Crystals of space group I-42m that contain arsenic: density, band gap and mean nearest-neighbour distance

Listed below are 7 crystals of space group I-42m that contain arsenic together with their density, band gap and mean nearest-neighbour distance. These values were obtained from calculations with PBEsol performed in VASP. The mean atomic mass given in the table was not a result of the calculations but followed directly from the chemical formula.

| crystal | mean atomic mass (u) | density (g/cm³) | band gap (eV) | mean nearest-neighbour distance (Å) |
|---|---|---|---|---|
| Al4AsP3 | 34.5 | 2.7 | 1.27 | 2.380 |
| B4AsP3 | 26.4 | 3.6 | 1.08 | 1.969 |
| Ga4AsP3 | 55.8 | 4.5 | 1.29 | 2.365 |
| MgZnSn2As4 | 78.3 | 5.0 | 0.00 | 2.510 |
| In4AsP3 | 78.4 | 5.0 | 0.32 | 2.557 |
| Ga4As2PN | 59.2 | 5.3 | 0.16 | 2.157 |
| Ga4Sb3As | 89.9 | 5.5 | 0.00 | 2.540 |

A tendency was apparent for the density to be lower in crystals whose band gap was larger. This did not hold for Ga4As2PN and MgZnSn2As4. The band gap of Ga4As2PN, 0.16 eV, exceeded that of MgZnSn2As4, 0.00 eV, but the density of Ga4As2PN was higher, at 5.3 g/cm³ against 5.0 g/cm³.